Table of calculated volume per atom, formation energy and lattice parameter c: crystals of space group I4/mcm that contain tellurium

The table collects the calculated volume per atom, formation energy and lattice parameter c of 8 crystals of space group I4/mcm that contain tellurium, obtained with PBEsol as implemented in the unnamed code.

| crystal | volume per atom (Å³) | formation energy (eV/atom) | c (Å) |
|---|---|---|---|
| GaAuTe2 | 23.20 | 0.11 | 6.990 |
| GaAgTe2 | 24.81 | −0.02 | 6.545 |
| GaTe | 26.29 | −0.20 | 6.603 |
| NaGaTe2 | 27.66 | −0.57 | 6.752 |
| AlInTe2 | 28.89 | −0.35 | 6.671 |
| LuInTe2 | 30.97 | −0.67 | 7.521 |
| TlBiTe2 | 33.17 | −0.14 | 7.669 |
| KInTe2 | 33.25 | −0.68 | 7.271 |

Across the table, a larger volume per atom mostly coincides with a lower formation energy. An exception to this tendency is provided by TlBiTe2 and NaGaTe2: TlBiTe2 has the larger volume per atom of the two (33.17 Å³ against 27.66 Å³), yet its formation energy (−0.14 eV/atom) is higher than that of NaGaTe2 (−0.57 eV/atom). Despite almost equal volumes per atom, 33.17 Å³ for TlBiTe2 and 33.25 Å³ for KInTe2, the two differ markedly in formation energy: −0.14 eV/atom against −0.68 eV/atom. The highest formation energy in the table is found for GaAuTe2 (0.11 eV/atom), and the lowest formation energy for KInTe2 (−0.68 eV/atom). When the table is divided into the 3 crystals that contain indium and the others, mean formation energies of −0.57 eV/atom and −0.16 eV/atom are found, respectively.